# Results for crystals that contain magnesium: bulk modulus, band gap, shear modulus and density of states near the Fermi level

The values of bulk modulus, band gap, shear modulus and density of states near the Fermi level shown here for 12 crystals that contain magnesium were obtained from calculations with PBEsol, run in the unnamed plane-wave code.

| crystal | bulk modulus (GPa) | band gap (eV) | shear modulus (GPa) | DOS within 0.2 eV of the Fermi level (states/eV per atom) |
|---|---|---|---|---|
| LiMgSb (P4/nmm) | 42.6 | 0.00 | 26.47 | 0.18 |
| La6MgAl (P4/mmm) | 38.2 | 0.00 | 21.42 | 1.28 |
| SrMgGe (P-6m2) | 36.5 | 0.00 | 22.67 | 0.53 |
| Mg2AsH (P4/mmm) | 61.6 | 0.00 | 40.68 | 0.09 |
| MgSc3O (Pm-3m) | 91.2 | 0.00 | 66.46 | 0.56 |
| MgCu2 (P6/mmm) | 94.5 | 0.00 | 41.00 | 0.34 |
| SrMg2InSn (I4mm) | 40.9 | 0.00 | 27.66 | 0.26 |
| BaMgGa3 (I-4m2) | 47.6 | 0.00 | 33.08 | 0.36 |
| MgZr2P3Cl (P4/mmm) | 95.4 | 0.00 | 50.62 | 0.32 |
| MgGa3Ni4 (R-3m) | 150.3 | 0.00 | 53.57 | 0.44 |
| Mg2TaPt3 (P4/mmm) | 162.5 | 0.00 | 84.10 | 0.41 |
| MgSn2Sb2 (R-3m) | 46.8 | 0.00 | 24.28 | 0.28 |

On the whole, bulk modulus and shear modulus rise together in this table: where the bulk modulus is higher, the shear modulus is mostly higher too. The comparison of MgZr2P3Cl with MgSc3O runs against the tendency: the bulk modulus of MgZr2P3Cl is higher (95.4 GPa against 91.2 GPa), whereas its shear modulus is lower (50.62 GPa against 66.46 GPa). The comparison of MgSn2Sb2 with SrMg2InSn also runs against the tendency. The bulk modulus of MgSn2Sb2 is higher (46.8 GPa versus 40.9 GPa), but its shear modulus is lower (24.28 GPa versus 27.66 GPa). Of all the entries, Mg2TaPt3 reaches the highest bulk modulus and SrMgGe the lowest, with 162.5 GPa and 36.5 GPa respectively.